**Computed values of density and mean nearest-neighbour distance for crystals that contain cobalt**

Calculations with PBEsol in VASP 6.6.1 yield the density and mean nearest-neighbour distance of 18 crystals that contain cobalt, which the table collects. Mean atomic masses are given by the formula of each crystal and are not calculated results.

| crystal | density (g/cm³) | mean atomic mass (u) | mean nearest-neighbour distance (Å) |
|---|---|---|---|
| CoNiSb2O6 (P4mm) | 6.8 | 45.71 | 1.9399 |
| Zr6Al16Co7 (Fm-3m) | 5.4 | 47.99 | 2.5161 |
| Co3Ni3CuPt (P-4m2) | 11.4 | 76.44 | 2.4733 |
| ZnCo2Sn (P4/mmm) | 9.7 | 75.49 | 2.5495 |
| Ti3VCo8Sn4 (Pm-3m) | 8.8 | 71.30 | 2.5810 |
| TaCo6Mo (P4/mmm) | 11.6 | 78.81 | 2.4943 |
| Fe2Co3Ni6Ru (Cm) | 9.6 | 61.81 | 2.4514 |
| CrGaCo2 (Heusler) | 8.9 | 59.90 | 2.4426 |
| YCoAgB2 (I-4m2) | 7.5 | 55.47 | 2.1772 |
| CoW2Si3Ge3 (I4mm) | 9.9 | 80.97 | 2.5102 |
| ZrGa5Co (P4/mmm) | 7.6 | 71.25 | 2.5384 |
| ZnFeCo2 (Heusler) | 9.0 | 59.77 | 2.4282 |
| Y2CoAgSb2 (R3m) | 7.3 | 98.02 | 2.6949 |
| MnFeCo3Ni3 (Pmm2) | 9.1 | 57.96 | 2.4398 |
| La3Al2CoO9 (P4/mmm) | 6.9 | 44.91 | 2.0370 |
| TaCo2Cu (P4/mmm) | 12.6 | 90.59 | 2.5212 |
| CoCu2Ag2 (R3m) | 9.9 | 80.35 | 2.6003 |
| Ta2Co3IrRu2 (C2/m) | 14.7 | 116.63 | 2.6351 |

With 2.6949 Å, Y2CoAgSb2 has the largest mean nearest-neighbour distance of all, while the mean nearest-neighbour distance of CoNiSb2O6, 1.9399 Å, is the smallest in the table. On the whole, a larger mean nearest-neighbour distance goes with a higher mean atomic mass.

The tendency does not hold for Ti3VCo8Sn4 and CoW2Si3Ge3. Although Ti3VCo8Sn4 has a larger mean nearest-neighbour distance (2.5810 Å, compared with 2.5102 Å), its mean atomic mass is lower: 71.30 u against 80.97 u. Zr6Al16Co7 and TaCo6Mo have nearly the same mean nearest-neighbour distance, 2.5161 Å and 2.4943 Å, but clearly different mean atomic mass: 47.99 u against 78.81 u.